Longitudinal speed of sound and shear modulus of crystals that contain indium

Here we have 8 crystals that contain indium, and the table gives their longitudinal speed of sound and shear modulus as we calculate them with PET-OMat-S in UPET.

| crystal | structure | longitudinal speed of sound (km/s) | shear modulus (GPa) |
|---|---|---|---|
| InTlTe2 | I4/mcm | 2.0 | 7.7 |
| Al3In5Te8 | C2 | 2.6 | 12.5 |
| InP | wurtzite | 4.7 | 31.4 |
| LuZnInNi | F-43m | 3.7 | 33.4 |
| InPt5Pb | P4/mmm | 3.6 | 47.1 |
| ScIn2N3 | P-3m1 | 6.5 | 95.9 |
| Sc3Al3In2N8 | Pm | 7.2 | 61.1 |
| AlIn3N4 | P-43m | 6.1 | 70.0 |

When the longitudinal speed of sound goes up, the shear modulus mostly goes up with it. Not every pair follows it. InP has a longitudinal speed of sound of 4.7 km/s and InPt5Pb one of 3.6 km/s, but the shear modulus of InP is 31.4 GPa, which is lower than the 47.1 GPa of InPt5Pb. Group the 3 crystals that contain nitrogen together, and their mean longitudinal speed of sound comes to 6.6 km/s. The rest come to 3.3 km/s. If we scan the longitudinal speed of sound column, Sc3Al3In2N8 comes out on top and InTlTe2 ends up at the bottom.